This section reports the density and elastic constant C13 of 9 crystals of space group P4/mmm. The values were calculated with MACE, using MACE-MPA-0. The mean atomic mass in the table is not a calculated result but follows from the chemical formula.

| crystal | density (g/cm³) | C13 (GPa) | mean atomic mass (u) |
|---|---|---|---|
| LiMgH2 | 1.182 | 16 | 8.3 |
| Ca3GaN3 | 3.337 | 43 | 33.1 |
| Mg4As2Te | 3.507 | 23 | 53.5 |
| SrNbSeO2 | 5.466 | 33 | 58.3 |
| Zn3Ni2Cu | 8.426 | 126 | 62.8 |
| TaAl5Rh4 | 8.547 | 155 | 72.8 |
| Cs2SnPbCl6 | 3.620 | 10 | 80.4 |
| AlCo2W | 11.105 | 203 | 82.2 |
| Li2SnPb | 6.457 | 25 | 84.9 |

When the crystals are compared in pairs, the one with the higher density usually also has the higher elastic constant C13. This does not hold for Cs2SnPbCl6 compared with Ca3GaN3. With a higher density, 3.620 g/cm³ versus 3.337 g/cm³, Cs2SnPbCl6 nonetheless has a lower elastic constant C13, 10 GPa versus 43 GPa.